The following table reports calculated minimum direct gap and mean nearest-neighbour distance for 19 crystals that contain indium, obtained with r2SCAN in the unnamed plane-wave code. The mean atomic mass listed in the table is not a calculated quantity but follows directly from the chemical formula.

| crystal | minimum direct gap (eV) | mean atomic mass (u) | mean nearest-neighbour distance (Å) |
|---|---|---|---|
| Al5InN6 (P3m1) | 1.88 | 27.81 | 1.90 |
| AlIn2BN4 (Cm) | 1.03 | 40.43 | 1.79 |
| ScZn3InO6 (R3m) | 1.84 | 41.08 | 1.99 |
| Al2GaInP4 (Pmm2) | 1.95 | 45.30 | 2.39 |
| Ga2InBP4 (P3m1) | 0.35 | 48.62 | 2.25 |
| Y2ScInN4 (I-4m2) | 1.22 | 49.20 | 2.32 |
| AlGa2In2P5 (Cm) | 1.84 | 55.09 | 2.40 |
| Al2In3P5 (Imm2) | 1.94 | 55.33 | 2.43 |
| In2O3 (P-3m1) | 1.32 | 55.53 | 2.16 |
| GaInS3 (P6_3/mmc) | 0.34 | 56.14 | 2.46 |
| InB3Sb2P2 (R3m) | 0.22 | 56.59 | 2.13 |
| YInN2 (P4/nmm) | 1.21 | 57.94 | 2.29 |
| Cs2InAgF6 (Fm-3m) | 2.76 | 60.25 | 2.35 |
| In2CdS4 (spinel) | 1.89 | 67.18 | 2.57 |
| In5AsP4 (R3m) | 0.71 | 77.29 | 2.56 |
| AlGa2In3As6 (C222) | 0.60 | 80.03 | 2.52 |
| Al2InSb3 (Cm) | 1.21 | 89.01 | 2.69 |
| In2TeS (Fmmm) | 0.21 | 97.32 | 2.83 |
| YInTeSe (Ima2) | 0.81 | 102.57 | 2.95 |

Of all entries, the mean nearest-neighbour distance is largest for YInTeSe, at 2.95 Å, and smallest for AlIn2BN4, at 1.79 Å. A larger mean nearest-neighbour distance is, for most of the crystals, accompanied by a higher mean atomic mass. This trend is not without exceptions. Al2GaInP4 has a larger mean nearest-neighbour distance than InB3Sb2P2 (2.39 Å against 2.13 Å), yet its mean atomic mass is lower (45.30 u against 56.59 u). The same kind of exception also holds for AlGa2In2P5 and YInN2, where the mean nearest-neighbour distance of AlGa2In2P5 (2.40 Å) is larger than that of YInN2 (2.29 Å), although the mean atomic mass of AlGa2In2P5 (55.09 u) is lower than the 57.94 u of YInN2.